**Computed density of states near the Fermi level, density and volume per atom of selected crystals of space group Pm**

The table lists the density of states near the Fermi level, density and volume per atom of 14 crystals of space group Pm, calculated with PBE in VASP 6.6.1. Mean atomic mass is taken from the formula, not from the calculations.

| crystal | DOS within 0.2 eV of the Fermi level (states/eV per atom) | mean atomic mass (u) | density (g/cm³) | volume per atom (Å³) |
|---|---|---|---|---|
| CrMo3CN3 | 0.56 | 49.23 | 8.38 | 9.758 |
| Ti3CoSi3Ge | 0.61 | 44.93 | 5.15 | 14.499 |
| PtIr3SiGe3 | 0.33 | 127.21 | 13.35 | 15.827 |
| ZrTi2WSi4 | 0.54 | 60.39 | 6.53 | 15.348 |
| Ga2Hg3Pt3 | 0.37 | 165.81 | 13.14 | 20.957 |
| Pd4Pt2SiGe2 | 0.22 | 109.91 | 11.92 | 15.312 |
| HfCo2Si4Ge | 0.45 | 60.17 | 6.73 | 14.853 |
| Pd3IrSi4 | 0.23 | 77.98 | 8.69 | 14.900 |
| PdPtTe2Se2 | 0.41 | 119.11 | 8.59 | 23.017 |
| HfTa3Si4 | 0.50 | 104.21 | 10.95 | 15.810 |
| PdRu3Si2Ge2 | 0.44 | 76.38 | 8.66 | 14.649 |
| TiTaTe2Se2 | 0.54 | 106.99 | 6.51 | 27.298 |
| Co3PdGe4 | 0.47 | 71.72 | 8.46 | 14.074 |
| ZrTiW2Si4 | 0.67 | 77.39 | 8.44 | 15.218 |

A higher density of states near the Fermi level mostly goes with a lower density in this table. ZrTiW2Si4 runs against this: its density of states near the Fermi level is higher than that of TiTaTe2Se2 (0.67 states/eV per atom against 0.54 states/eV per atom), yet its density is higher (8.44 g/cm³ against 6.51 g/cm³). Ti3CoSi3Ge sits at the bottom in density with 5.15 g/cm³. PtIr3SiGe3 sits at the top with 13.35 g/cm³.